## Transverse speed of sound, longitudinal speed of sound and shear modulus for a set of crystals that contain titanium

This table holds calculated transverse speed of sound, longitudinal speed of sound and shear modulus for 11 crystals that contain titanium. The calculations were done in VASP 6.6.1 at the PBEsol level.

| crystal | structure | transverse speed of sound (km/s) | longitudinal speed of sound (km/s) | shear modulus (GPa) |
|---|---|---|---|---|
| TiAlC2 | R-3m | 4.875 | 9.3 | 99.58 |
| ZrTiCN | P4/mmm | 5.491 | 9.0 | 185.78 |
| ZrTiVN3 | I4mm | 4.957 | 8.7 | 156.96 |
| HfTiB4 | Pmmm | 5.611 | 8.6 | 257.92 |
| Ti3AlC | Pm-3m | 5.043 | 8.5 | 108.55 |
| HfTi2C3 | Immm | 4.776 | 7.9 | 182.57 |
| TiMoP2 | Imm2 | 4.318 | 7.6 | 110.89 |
| TiNiGe | half-Heusler | 3.644 | 6.4 | 90.43 |
| Lu3TiN4 | Pm-3m | 3.919 | 6.3 | 166.04 |
| HfTiCd2O6 | R3 | 3.134 | 6.0 | 75.12 |
| Ti4Pt4Si3Ge | P-43m | 2.773 | 5.4 | 71.68 |

As a rule, the transverse speed of sound is higher where the shear modulus is higher, though the rule is not strict. The tendency does not hold for HfTi2C3 and Ti3AlC. With 182.57 GPa against 108.55 GPa, HfTi2C3 has the higher shear modulus, but with 4.776 km/s against 5.043 km/s, its transverse speed of sound is lower. Likewise, Lu3TiN4 does not follow the tendency when set beside TiAlC2. Although Lu3TiN4 has a higher shear modulus than TiAlC2 (166.04 GPa and 99.58 GPa), its transverse speed of sound is lower, at 3.919 km/s against 4.875 km/s for TiAlC2. The highest shear modulus in the table belongs to HfTiB4, at 257.92 GPa. The lowest belongs to Ti4Pt4Si3Ge, at 71.68 GPa.